Project table of crystals of three elements with volume per atom and density

For this entry we calculated the volume per atom and density of 10 crystals of three elements, using PBE as implemented in the unnamed plane-wave code. Keep in mind that the mean atomic mass is fixed by the formula and is not an output of the calculations.

```
crystal	volume per atom (Å³)	mean atomic mass (u)	density (g/cm³)
Mg5NiS6 (P4/mmm)	17.11	31.0	3.014
Zn3BH9 (P-3m1)	7.76	16.6	3.554
RbReB2 (P4mm)	25.51	73.3	4.773
CaRu2O5 (P4/mmm)	13.61	40.3	4.914
MgZn5O6 (P-4m2)	12.29	37.3	5.035
KGe3Pb (P6_3/mmc)	30.17	92.8	5.110
Ga4As3N (P4/mmm)	18.20	64.7	5.904
Bi2Te2O3 (P4/mmm)	28.65	103.0	5.971
Ge3SnTe4 (I4/mmm)	28.64	105.9	6.138
KNb2W2 (P4mm)	20.15	118.5	9.766
```

The largest volume per atom belongs to KGe3Pb, with 30.17 Å³, and the smallest volume per atom to Zn3BH9, with 7.76 Å³. On the whole, the volume per atom goes up as the mean atomic mass goes up. Expect some exceptions. An exception to watch for is KNb2W2. Its mean atomic mass of 118.5 u is above the 92.8 u of KGe3Pb, and still its volume per atom (20.15 Å³) is smaller than that of KGe3Pb (30.17 Å³).